Calculated lattice parameter a, band gap and lattice parameter b for crystals of space group Cmm2 that contain tellurium

VASP 6.6.1 calculations at the PBE level provide the lattice parameter a, band gap and lattice parameter b listed here for 10 crystals of space group Cmm2 that contain tellurium.

| crystal | a (Å) | band gap (eV) | b (Å) |
|---|---|---|---|
| Mg3CdTe2Se2 | 8.89 | 1.510 | 8.91 |
| MgZn2CdTe2Se2 | 8.61 | 0.872 | 8.71 |
| Zn3CdTe2S2 | 8.37 | 0.659 | 8.45 |
| SrZrAg2Te4 | 9.01 | 1.051 | 10.31 |
| BaZrAg2Te4 | 8.81 | 1.301 | 10.64 |
| CdHg3Te2Se2 | 9.13 | 0.000 | 9.13 |
| Zn3CdTe2Se2 | 8.58 | 0.648 | 8.62 |
| NbCu3Te2S2 | 7.98 | 0.000 | 8.08 |
| Mg2ZnCdTe2Se2 | 8.79 | 1.250 | 8.84 |
| Zn2CdSnTe2Se2 | 8.53 | 0.388 | 9.60 |

As a rule, a larger lattice parameter b goes with a larger lattice parameter a in this table, though not in every case. One exception is BaZrAg2Te4: its lattice parameter b is larger than that of CdHg3Te2Se2 (10.64 Å against 9.13 Å), yet its lattice parameter a is smaller (8.81 Å against 9.13 Å).

Whether every crystal listed here can actually be made is not settled by these calculations. Some are known only on paper.